## Table of ionisation energy and electron affinity for films that contain vanadium

Calculations with PBEsol in Quantum ESPRESSO were carried out for 11 films that contain vanadium, and the resulting ionisation energy and electron affinity are tabulated below.

| crystal | crystal structure | film | ionisation energy (eV) | electron affinity (eV) |
|---|---|---|---|---|
| MgV2O6(110) | C2/m | 6.5 Å | 7.499 | 4.9 |
| NbVO5(010) | Cm | 7.4 Å | 6.994 | 5.0 |
| TaVO5(010) | P2_1/m | 5.6 Å | 6.925 | 4.8 |
| V2SiS2N2(11-20) | P-6m2 | 6.0 Å | 5.531 | 5.5 |
| VBS4(100) | I-4 | 10.1 Å | 5.249 | 5.1 |
| NbVO4(110) | I4_1md | 4.7 Å | 5.078 | 5.0 |
| Ti3V2O10(001) | – | 7 Å, V at the surface | 5.051 | 4.8 |
| VInC2(10-10) | P6_3mc | 8.9 Å | 4.932 | 4.9 |
| VCrO4(110) | Cmcm | 13.8 Å | 4.871 | 4.7 |
| LiVF4(110) | I4_1/a | 6.9 Å | 4.682 | 4.0 |
| V2Pt2SiPb(110) | – | 8 Å, Pb at the surface | 4.473 | 4.5 |

A tendency is seen for the electron affinity to be larger in crystals whose ionisation energy is higher. This does not hold for MgV2O6(110) and VBS4(100). The ionisation energy of MgV2O6(110) is higher, 7.499 eV against 5.249 eV, while its electron affinity is smaller, 4.9 eV against 5.1 eV. The electron affinity ranges from 4.0 eV for LiVF4(110) to 5.5 eV for V2SiS2N2(11-20).